Calculated band gaps of crystals of three elements

For 8 crystals of three elements, the table gives band gaps. The values come from HSE06 calculations run in VASP. Geometries come from a prior relaxation with PBE+D3(BJ). Unlike the other columns, the mean atomic mass needs no calculation beyond the formula.

```
crystal   structure  mean atomic mass (u)  band gap (eV)
VAlSe4         P2/m                 65.63          0.000
AsTe3H          R-3                 91.75          0.000
Bi3SbTe6         Cm                151.43          0.439
TaVSe5           Pm                 89.54          0.724
CeSO           P3m1                 62.73          0.887
SiPbN2         P3m1                 65.82          1.354
AlGa5N6       P-6m2                 38.30          2.591
ZrMo2O8       P-3m1                 37.37          4.546
```

On the whole, mean atomic mass runs against band gap: where the band gap is larger, the mean atomic mass tends to be lower. TaVSe5 and VAlSe4 go against this: TaVSe5 has the larger band gap of the two (0.724 eV against 0.000 eV), yet its mean atomic mass is higher, 89.54 u against 65.63 u.